# Calculated formation energy, density and volume per atom of crystals of two elements

VASP 6.6.1 was used with rMS-RPBEl to calculate the formation energy, density and volume per atom of 11 crystals of two elements. The table gives the results. Unlike the other columns, the mean atomic mass is fixed by the formula. It was not calculated.

```
crystal              formation energy (eV/atom)  density (g/cm³)  mean atomic mass (u)  volume per atom (Å³)
CoMo2 (I4/mcm)                           0.0443             10.1                  83.6                13.812
InCu2 (cubic Laves)                     -0.0353              9.1                  80.6                14.738
RhMo3 (Pm-3n)                           -0.0027             10.7                  97.7                15.182
CuAg3 (Cu3Au type)                       0.0705             10.1                  96.8                15.880
TaMo2 (P4/mmm)                          -0.1551             12.7                 124.3                16.224
Hf2Co (I4/mcm)                          -0.3015             13.1                 138.6                17.599
Sc2C (Fd-3m)                            -0.5191              3.1                  34.0                18.104
HfS2 (Pca2_1)                           -1.3414              6.8                  80.9                19.855
SnS2 (Pbcn)                             -0.1088              4.4                  60.9                22.988
YSb (CsCl type)                         -0.8716              6.4                 105.3                27.445
InTe (Pnnm)                             -0.2616              6.7                 121.2                30.014
```

In most pairs of crystals, the one with the larger volume per atom has the lower formation energy. Check SnS2 and Hf2Co for yourself. SnS2 has the larger volume per atom (22.988 Å³, against 17.599 Å³ for Hf2Co), yet its formation energy (-0.1088 eV/atom) is higher than that of Hf2Co (-0.3015 eV/atom). CuAg3 has the highest formation energy in the table, at 0.0705 eV/atom. HfS2 has the lowest, at -1.3414 eV/atom.